The elastic constant C44, Poisson's ratio and maximum zone-centre phonon frequency without LO shift given here for 14 crystals of space group F-43m were calculated, with PET-OMAD-S as the method and UPET 0.3.1 as the code.

| crystal | C44 (GPa) | Poisson's ratio | max. phonon at Γ, no LO shift (cm⁻¹) |
|---|---|---|---|
| Si7GeC8 | 218.30 | 0.180 | 821 |
| TaCuW2 | 114.74 | 0.425 | 190 |
| TaW2Mo | 91.02 | 0.333 | 222 |
| NbRuMo2 | 84.38 | 0.344 | 223 |
| TiAgPtRu | 78.60 | 0.437 | 201 |
| TiTaRuW | 74.83 | 0.340 | 286 |
| TiAlWMo | 73.59 | 0.419 | 339 |
| NbWMo2 | 72.53 | 0.341 | 236 |
| Li2AuGe | 64.41 | 0.309 | 385 |
| Li2AgGe | 57.56 | 0.289 | 373 |
| Li2AgSn | 45.91 | 0.313 | 337 |
| LiGaInPt | 42.89 | 0.415 | 318 |
| Li2TlCd | 36.65 | 0.312 | 297 |
| Na2LiPb | 14.13 | 0.331 | 216 |

In most cases, the crystal with the higher Poisson's ratio has the lower maximum zone-centre phonon frequency without LO shift. Compare TiAlWMo and Na2LiPb: TiAlWMo has a higher Poisson's ratio, 0.419 against 0.331, and still its maximum zone-centre phonon frequency without LO shift of 339 cm⁻¹ is higher than the 216 cm⁻¹ of Na2LiPb.

The 3 crystals that contain germanium have a mean maximum zone-centre phonon frequency without LO shift of 526 cm⁻¹, the others one of 260 cm⁻¹. Si7GeC8 has the highest maximum zone-centre phonon frequency without LO shift in the table, 821 cm⁻¹, and TaCuW2 the lowest, 190 cm⁻¹.